For 18 point defects in crystals that contain nitrogen, distance to the site's neighbours and density of states near the Fermi level were calculated with r2SCAN in the unnamed plane-wave code and are given in the table.

```
crystal	crystal structure	defect	mean distance to neighbours (Å)	DOS within 0.4 eV of the Fermi level (states/eV per atom)
HfTi7N4	Amm2	P-doped, cell of 24 atoms	2.299	0.5
Nb2Cr2CN	P4mm	F-doped, cell of 24 atoms	2.295	0.5
Nb5C2N3	P-6m2	Si-doped, cell of 40 atoms	2.395	0.4
MoN	P6_3/mmc	O-doped, cell of 32 atoms	2.229	0.4
Ti2AlN	P6_3/mmc	2.78% Pb	2.661	0.4
Hf5N4	R-3m	C-doped, cell of 36 atoms	2.260	0.4
ZrNbN2	P-6m2	C-doped, cell of 36 atoms	2.246	0.4
Ti3Nb2CN4	Cm	Bi-doped, cell of 30 atoms	2.340	0.4
Zr2HfTiN4	P2/m	6.25% S	2.438	0.4
TaMo3N4	P-3m1	In-doped, cell of 32 atoms	2.358	0.3
TaMoCN	P3m1	W-doped, cell of 32 atoms	2.236	0.3
Hf4InN3	P6_3/mmc	O-doped, cell of 48 atoms	2.301	0.3
WN	WC type	5.56% La	2.469	0.2
Hf5C2N3	R-3m	P-doped, cell of 30 atoms	2.470	0.2
AcN	wurtzite	Ba-doped, cell of 36 atoms	2.730	0.2
AlIn5Sb4N2	Pm	10% Ge	1.923	0.2
NbN	WC type	Ta-doped, cell of 36 atoms	2.216	0.1
B7P2N5	R3m	16.7% Te	2.148	0.1
```

The distance to the site's neighbours ranged from 1.923 Å for AlIn5Sb4N2 with 10% Ge to 2.730 Å for Ba-doped AcN. In this set, density of states near the Fermi level and distance to the site's neighbours appeared unrelated.